Here 12 crystals that contain chlorine are listed with minimum direct gaps. These values were calculated in Quantum ESPRESSO 7.5 with LDA. The structures used here come from an earlier relaxation with PBE+D3(BJ). Mean atomic masses come from the chemical formula alone.

```
crystal    structure  mean atomic mass (u)  minimum direct gap (eV)
K2CaH2Cl2     P4/mmm                  27.3                     3.18
MgZnCl4         P2/m                  38.6                     3.96
YScCl6            R3                  43.3                     3.93
HfTiCl8           P2                  51.0                     2.32
SnCl4           P2/c                  52.1                     2.11
ZrPCl           P3m1                  52.5                     1.84
LaNbN2Cl2        R3m                  55.1                     1.84
ZrHfCl8           P2                  55.3                     3.49
SnNCl           P3m1                  56.1                     0.68
Cu2ICl          P4mm                  72.4                     0.79
Sc2Te2ICl       P3m1                  84.6                     1.27
As2Te2ICl       P3m1                  94.6                     0.78
```

A larger minimum direct gap mostly goes with a lower mean atomic mass. This is a tendency, not a strict rule. The tendency fails for ZrHfCl8 and SnCl4. The minimum direct gap is 3.49 eV for ZrHfCl8 and 2.11 eV for SnCl4. The mean atomic mass is 55.3 u for ZrHfCl8 and 52.1 u for SnCl4, so that of ZrHfCl8 is higher. The 3 crystals that contain iodine have a mean minimum direct gap of 0.95 eV. For the others the mean is 2.59 eV.